### Survey of arsenic-doped crystals that contain selenium: maximum gap near the Fermi level and distance to the site's neighbours

Below are 10 arsenic-doped crystals that contain selenium with their maximum gap near the Fermi level and distance to the site's neighbours. Every value comes from an r2SCAN calculation in VASP.

```
crystal    crystal structure                             defect  max. gap near the Fermi level (eV)  mean distance to neighbours (Å)
Ge2TeSe                  R3m         As-doped, cell of 28 atoms                               0.428                            2.840
SrSe               rock salt         As-doped, cell of 32 atoms                               2.119                            3.159
BaCu2Se2              I4/mmm         As-doped, cell of 25 atoms                               0.494                            2.409
MgSe               rock salt         As-doped, cell of 32 atoms                               2.091                            2.706
Pb3Se2S               I4/mmm         As-doped, cell of 30 atoms                               0.506                            2.978
Cd2HgSe3               I-4m2         As-doped, cell of 30 atoms                               0.298                            2.589
Pb4TeSe2S               Pmmm         As-doped, cell of 32 atoms                               0.311                            2.996
Sb4Te3Se3                  –  As-doped, sheet, cell of 20 atoms                               0.698                            3.039
MgZnSe2                 P3m1         As-doped, cell of 36 atoms                               1.907                            2.491
Sn2SeO3                 R-3m         As-doped, cell of 24 atoms                               0.885                            2.631
```

As-doped SrSe has the largest distance to the site's neighbours in the table, 3.159 Å, and As-doped BaCu2Se2 has the smallest, at 2.409 Å. Knowing the maximum gap near the Fermi level of a crystal here says little about its distance to the site's neighbours.